### Arsenic vacancies and their outward shift of the neighbours and maximum shift of a host atom

We used tblite 0.8.0 with GFN1-xTB to calculate the outward shift of the neighbours and maximum shift of a host atom of 9 arsenic vacancies. The table shows the values.

```
crystal      crystal structure                                                                              defect  mean outward shift of neighbours (Å)  max. shift of a host atom (Å)
Ga4SbAs3                   R3m                                          As vacancy (site 1 of 3), cell of 31 atoms                                  -0.5                           1.37
Al2Ga2InAs5                R3m                                         As vacancy (next to 4 Ga), cell of 29 atoms                                  -0.4                           0.76
Al2Ga2AsP3                  Pm                                         As vacancy (next to 4 Ga), cell of 31 atoms                                  -0.2                           0.50
GaAl3As4                   R3m  As vacancy (site 2 of 4), −2% biaxial strain in the (0001) plane, cell of 31 atoms                                  -0.5                           0.78
AlGa5As6                    Pm                                          As vacancy (site 4 of 6), cell of 23 atoms                                  -0.2                           0.73
Ga2AsP                   P-4m2                 As vacancy, +1% biaxial strain in the (001) plane, cell of 31 atoms                                  -0.4                           0.54
Ga2In2AsN3                  Pm                                                        As vacancy, cell of 31 atoms                                  -0.2                           0.51
In2AsP                     R3m                                          As vacancy (site 2 of 2), cell of 31 atoms                                  -0.5                           0.82
AlGa7As8                    Cm                                          As vacancy (site 2 of 6), cell of 31 atoms                                  -0.4                           0.85
```

Crystals with a larger outward shift of the neighbours mostly have a smaller maximum shift of a host atom. For the As vacancy in AlGa7As8 and the As vacancy in GaAl3As4 the order is not as expected. The As vacancy in AlGa7As8 has a larger outward shift of the neighbours (-0.4 Å against -0.5 Å) and a larger maximum shift of a host atom (0.85 Å against 0.78 Å). The maximum shift of a host atom ranges from 0.50 Å for the As vacancy in Al2Ga2AsP3 to 1.37 Å for the As vacancy in Ga4SbAs3.